Here we compare net spin moment per atom and degree of spin polarisation near the Fermi level for 8 crystals that contain oxygen. The values come from calculations with PBEsol, run in FLEUR. The formula fixes the mean atomic mass. It is not an output of the calculations.

```
crystal    structure  net moment per atom (μB)  degree of spin polarisation (%)  mean atomic mass (u)
Sr2VReO6       Fm-3m                      0.02                             2.82                 50.84
BaSrRu2O6     P4/mmm                      0.34                             5.40                 52.31
BaSrRu2O6      Fm-3m                      0.26                             8.04                 52.31
LaInNi2O6         R3                      0.06                            13.97                 46.71
NbVO4           Cmmm                      0.30                            82.51                 34.64
Sm2CuO4       I4/mmm                      1.40                            95.09                 61.18
TiAlO3           R-3                      0.20                            97.35                 24.57
Er2BiO2       I4/mmm                      1.13                            97.59                115.10
```

Net spin moment per atom spans from 0.02 μB for Sr2VReO6 to 1.40 μB for Sm2CuO4. So Sm2CuO4 has the largest net spin moment per atom and Sr2VReO6 the smallest net spin moment per atom. Look at net spin moment per atom and mean atomic mass side by side. A larger net spin moment per atom usually comes with a higher mean atomic mass. One exception is NbVO4 compared with Sr2VReO6. The net spin moment per atom of NbVO4 is larger (0.30 μB against 0.02 μB). Its mean atomic mass, 34.64 u, is still lower than the 50.84 u of Sr2VReO6.